Results for crystals of space group Cm: density, minimum optical phonon frequency and maximum zone-centre phonon frequency without LO shift

The table below lists the density, minimum optical phonon frequency and maximum zone-centre phonon frequency without LO shift of 17 crystals of space group Cm. All values were calculated with PBEsol in the unnamed code.

```
crystal	density (g/cm³)	min. optical phonon at Γ (cm⁻¹)	max. phonon at Γ, no LO shift (cm⁻¹)
TaNbP2	9.0	134.7	430
Sc2AlIn2N5	6.2	119.9	629
AlInBP3	3.7	87.6	685
Al7AsP6	2.6	84.8	437
Ga3SbN4	6.3	76.7	699
SnC7	4.1	65.1	1457
AlInBAs3	5.0	61.3	599
Si7Ge4C	3.7	60.7	622
Al4SbAs3	3.9	56.0	366
AlIn3P4	4.3	52.3	394
CaCu2SiSeS3	3.9	50.7	509
AlInBSb3	5.4	41.3	537
CuAg2C3S3N3	3.2	39.7	2165
AlIn4Sb5	5.4	36.5	294
Ga2In2SbP3	4.9	32.8	346
TaVAl2O8	5.1	-111.0	983
ScIn2BN4	5.7	-490.8	856
```

The density and the maximum zone-centre phonon frequency without LO shift show no clear relation in this table. The 3 crystals that contain carbon have a mean maximum zone-centre phonon frequency without LO shift of 1415 cm⁻¹, the others one of 555 cm⁻¹.

The highest maximum zone-centre phonon frequency without LO shift in this set belongs to CuAg2C3S3N3 (2165 cm⁻¹) and the lowest to AlIn4Sb5 (294 cm⁻¹). The series AlInBP3 685 cm⁻¹, AlInBAs3 599 cm⁻¹, AlInBSb3 537 cm⁻¹ replaces one element by the next one down its group at each step, and the maximum zone-centre phonon frequency without LO shift decreases every time.

Some entries in the phonon table may be negative. These denote imaginary frequencies, and their presence shows that the structure, as set up here, is not stable.